# Computed density, formation energy and shear modulus for crystals of space group Pmn2_1 that contain selenium

The table lists the density, formation energy and shear modulus of 13 crystals of space group Pmn2_1 that contain selenium, calculated with PBEsol in VASP 6.6.1. Unlike the other columns, the mean atomic mass is determined by the formula alone.

\begin{tabular}{lrrrr}
\hline
crystal & density (g/cm³) & mean atomic mass (u) & formation energy (eV/atom) & shear modulus (GPa) \\
\hline
LiBiTeSe & 6.55 & 105.62 & -0.54 & 15 \\
AlCuSe2 & 4.80 & 62.12 & -0.53 & 26 \\
Zn2TeSe & 5.58 & 84.33 & -0.51 & 25 \\
In2SeS & 5.81 & 85.17 & -0.50 & 20 \\
Mg2TeSe & 3.59 & 63.80 & -1.01 & 13 \\
Cd2TeSe & 5.76 & 107.85 & -0.45 & 15 \\
Ag3PSe4 & 5.97 & 83.81 & -0.07 & 12 \\
Cd2SeS & 5.27 & 83.96 & -0.58 & 16 \\
FeTeSe & 8.02 & 87.47 & -0.34 & 89 \\
FeSeS & 6.39 & 55.63 & -0.57 & 117 \\
MgZnSe2 & 4.24 & 61.91 & -0.93 & 20 \\
AlInSe2 & 5.22 & 74.94 & -0.54 & 21 \\
Al2SeS & 2.83 & 41.25 & -0.70 & 15 \\
\hline
\end{tabular}

Comparing shear modulus with density across the table reveals no clear trend. In terms of shear modulus, FeSeS (117 GPa) and Ag3PSe4 (12 GPa) mark the two ends of the range.